# Crystals that contain aluminium compared by minimum direct gap, density and mean nearest-neighbour distance

Using GPAW 26.7.0 and the PBE method, we computed the minimum direct gap, density and mean nearest-neighbour distance for 17 crystals that contain aluminium, and the table gathers them in one place. It is known that PBE gives slightly too large volumes, and hence slightly too low densities.

```
crystal    structure  minimum direct gap (eV)  density (g/cm³)  mean nearest-neighbour distance (Å)
Al2O3           Cmcm                    4.178            3.988                               1.8861
BaHfAl2O6       Imm2                    3.848            6.849                               2.0072
SrZrAl2O6        R32                    3.506            5.167                               1.9780
AlB3N4         P-4m2                    3.458            3.415                               1.6319
ScAlN2           R3m                    3.153            3.283                               1.9629
Al2GaN3       I4/mmm                    3.134            5.104                               2.0427
TaAlO4         I-4m2                    2.533            6.370                               1.9559
CaZrAl2O6     P4/mmm                    2.405            4.643                               1.9883
AlGa2P3         Imm2                    1.912            3.389                               2.3892
Al3InP4        P-43m                    1.790            2.999                               2.4153
InAlN2        Pmc2_1                    1.265            5.385                               1.9747
YAl2In3N6         Cm                    0.944            5.514                               2.0080
Al3GaSb4       P-43m                    0.651            4.410                               2.6913
AlB2Sb3         Imm2                    0.546            5.265                               2.3518
Al3In2As5        R3m                    0.539            4.414                               2.5139
Al4Sb2AsP       P3m1                    0.345            3.656                               2.5225
Al2BiSb          R3m                    0.295            5.059                               2.7180
```

Of all the crystals in the table, Al2BiSb has the largest mean nearest-neighbour distance, at 2.7180 Å, and AlB3N4 has the smallest, at 1.6319 Å. The minimum direct gap and the mean nearest-neighbour distance are broadly linked in an inverse way, in that crystals with a larger minimum direct gap mostly show a smaller mean nearest-neighbour distance. The tendency does not hold everywhere. Compared with TaAlO4, BaHfAl2O6 has a larger minimum direct gap (3.848 eV against 2.533 eV) but a larger mean nearest-neighbour distance (2.0072 Å against 1.9559 Å).